The table below collects the minimum direct gaps for 7 crystals that contain gallium, computed with PBE0 in VASP 6.6.1. For the structures, we used ones already relaxed with PBE, a separate method from the one used here. Mean atomic mass is different: there is no calculation behind it, just the chemical formula.

| crystal | mean atomic mass (u) | minimum direct gap (eV) |
|---|---|---|
| Al3GaO6 (R3) | 24.7 | 7.19 |
| Li2Ga2SiGe3O12 (P1) | 29.6 | 5.76 |
| Ga2AsP (R3m) | 61.3 | 2.30 |
| Ga3As2P (I-4m2) | 65.0 | 2.03 |
| GaInN2 (P3m1) | 53.1 | 1.95 |
| GaIn5N6 (P3m1) | 60.7 | 1.40 |
| GaInSb2 (P3m1) | 107.0 | 0.62 |

There's a trend here: go to a higher mean atomic mass and the minimum direct gap tends to be smaller. Take Ga2AsP and GaInN2, though. The mean atomic mass of Ga2AsP is higher, 61.3 u to 53.1 u, but its minimum direct gap, at 2.30 eV, is larger than the 1.95 eV of GaInN2.